Calculated volume per atom and Fermi velocity of crystals that contain tungsten

Listed are 11 crystals that contain tungsten with their volume per atom and Fermi velocity, as calculated by PBEsol in VASP. Mean atomic masses are given for reference and were obtained from the formulae, not from the calculations.

```json
[
  {"crystal": "TiWCN", "structure": "R3m", "mean atomic mass (u)": 64, "volume per atom (Å³)": 9.90, "mean Fermi velocity (×10⁵ m/s)": 6.294},
  {"crystal": "TiWCN", "structure": "P4/mmm", "mean atomic mass (u)": 64, "volume per atom (Å³)": 9.83, "mean Fermi velocity (×10⁵ m/s)": 7.033},
  {"crystal": "MnWC2", "structure": "Amm2", "mean atomic mass (u)": 66, "volume per atom (Å³)": 8.97, "mean Fermi velocity (×10⁵ m/s)": 3.905},
  {"crystal": "ZrWC2", "structure": "R-3m", "mean atomic mass (u)": 75, "volume per atom (Å³)": 11.29, "mean Fermi velocity (×10⁵ m/s)": 5.994},
  {"crystal": "WB", "structure": "Cmcm", "mean atomic mass (u)": 97, "volume per atom (Å³)": 10.28, "mean Fermi velocity (×10⁵ m/s)": 6.658},
  {"crystal": "TaWN2", "structure": "Pmm2", "mean atomic mass (u)": 98, "volume per atom (Å³)": 10.36, "mean Fermi velocity (×10⁵ m/s)": 5.189},
  {"crystal": "TiW", "structure": "P4/mmm", "mean atomic mass (u)": 116, "volume per atom (Å³)": 15.97, "mean Fermi velocity (×10⁵ m/s)": 3.760},
  {"crystal": "Ti2PtW", "structure": "P4/mmm", "mean atomic mass (u)": 119, "volume per atom (Å³)": 15.17, "mean Fermi velocity (×10⁵ m/s)": 3.976},
  {"crystal": "WAs", "structure": "wurtzite", "mean atomic mass (u)": 129, "volume per atom (Å³)": 16.89, "mean Fermi velocity (×10⁵ m/s)": 3.456},
  {"crystal": "PtWSi", "structure": "half-Heusler", "mean atomic mass (u)": 136, "volume per atom (Å³)": 16.94, "mean Fermi velocity (×10⁵ m/s)": 2.865},
  {"crystal": "AgW3", "structure": "R-3m", "mean atomic mass (u)": 165, "volume per atom (Å³)": 15.83, "mean Fermi velocity (×10⁵ m/s)": 4.760}
]
```

Of the crystals listed, TiWCN (P4/mmm) has the highest Fermi velocity, at 7.033 ×10⁵ m/s, and PtWSi the lowest, at 2.865 ×10⁵ m/s. A larger volume per atom mostly goes with a lower Fermi velocity. An exception is seen for ZrWC2 and MnWC2: ZrWC2 has the larger volume per atom of the two (11.29 Å³ against 8.97 Å³), yet its Fermi velocity is higher (5.994 ×10⁵ m/s against 3.905 ×10⁵ m/s). If the table is divided, the 3 crystals that contain nitrogen give a mean Fermi velocity of 6.172 ×10⁵ m/s, and the others give 4.422 ×10⁵ m/s.